The table lists the shear modulus and maximum zone-centre phonon frequency without LO shift of 12 crystals of four elements, calculated with MACE-MPA-0 in MACE. The mean atomic mass is derived from the formula alone.

```
crystal	shear modulus (GPa)	max. phonon at Γ, no LO shift (cm⁻¹)	mean atomic mass (u)
BaSrIn2As2 (Pm)	21.05	153	101
NiCuAg4Sn2 (Pm)	21.96	167	99
Mn2GaAgTe4 (I-42m)	12.96	179	100
Hg6TeSe4S (P3m1)	13.01	221	140
Li2CeYSe4 (C2/m)	15.79	231	70
MnFe2Co3Ni6 (Pmm2)	94.78	259	58
Mg3Zn2CdSe6 (P31m)	18.71	266	66
Al3NiCuRh (Amm2)	57.38	352	51
Ni7IrSi6Ge2 (Pm)	69.83	387	57
Co2IrRuSi4 (Pm)	94.77	397	65
LiLaRu2O6 (Imm2)	43.80	593	44
Li2TaSbO6 (R3)	92.89	805	41
```

The highest maximum zone-centre phonon frequency without LO shift is found for Li2TaSbO6 and the lowest for BaSrIn2As2, with 805 cm⁻¹ and 153 cm⁻¹. Where the mean atomic mass is higher, the maximum zone-centre phonon frequency without LO shift is usually lower. Hg6TeSe4S has a higher mean atomic mass than NiCuAg4Sn2 (140 u against 99 u). Its maximum zone-centre phonon frequency without LO shift, at 221 cm⁻¹, is nevertheless higher than the 167 cm⁻¹ of NiCuAg4Sn2.